Below are 14 crystals of the Cu3Au type. For each, the table gives density, elastic constant C44 and lattice parameter a, calculated with PET-OMat-S in UPET.

```
crystal,density (g/cm³),C44 (GPa),a (Å)
Mg3Ni,3.1,55.0,4.1287
ScSi3,3.5,39.4,3.9606
Be3Ni,4.2,169.3,3.2303
Ti3Ag,6.1,28.9,4.0947
LaGa3,6.4,33.2,4.4783
La3In,6.8,24.0,5.0735
Fe3Si,7.1,112.2,3.5732
CeSn3,7.8,40.5,4.7214
Co3Ge,9.1,92.5,3.5680
Co3Rh,9.8,129.8,3.6215
YPb3,10.0,12.5,4.8990
LaPb3,10.2,19.8,4.9826
ScIr3,16.8,142.8,3.9457
MnPt3,17.6,97.7,3.9228
```

The highest elastic constant C44 belongs to Be3Ni (169.3 GPa). The lowest elastic constant C44 belongs to YPb3 (12.5 GPa). In most cases, the elastic constant C44 is lower when the lattice parameter a is larger. This is a tendency, not a law. One exception is ScIr3 compared with Co3Ge. The lattice parameter a of ScIr3 is larger (3.9457 Å against 3.5680 Å). Its elastic constant C44, 142.8 GPa, is still higher than the 92.5 GPa of Co3Ge. The 3 crystals that contain lanthanum have a mean elastic constant C44 of 25.7 GPa. The others average 83.7 GPa. A similar lattice parameter a does not mean a similar elastic constant C44. ScSi3 and ScIr3 show this: 3.9606 Å and 3.9457 Å, but 39.4 GPa and 142.8 GPa.